All values in the table were calculated with PBE in GPAW 26.7.0 and give the work function and mean nearest-neighbour distance of 9 films with (100) faces that contain silicon.

```
crystal	crystal structure	film	work function (eV)	mean nearest-neighbour distance (Å)
PdPtSi2(100)	Pmn2_1	5.3 Å	4.689	2.41
TiMoSi2(100)	–	8 Å, Ti at the surface	4.291	2.45
TiSi2(100)	Fddd	7.2 Å	3.896	2.46
HfTiMo2Si4(100)	–	8 Å, Hf at the surface	3.995	2.47
W2MoSi6(100)	C2/m	7.9 Å	4.492	2.56
WMoSi4(100)	C2/m	15.7 Å	4.483	2.58
NiPtSi2(100)	Pmn2_1	3.5 Å	4.560	2.25
Al6GaSi(100)	–	13 Å, Si at the surface	4.398	2.75
ScVSi2(100)	Pmn2_1	3.6 Å	4.151	2.48
```

No clear relation between mean nearest-neighbour distance and work function appears in these data. The mean nearest-neighbour distance ranges from 2.25 Å for NiPtSi2(100) to 2.75 Å for Al6GaSi(100).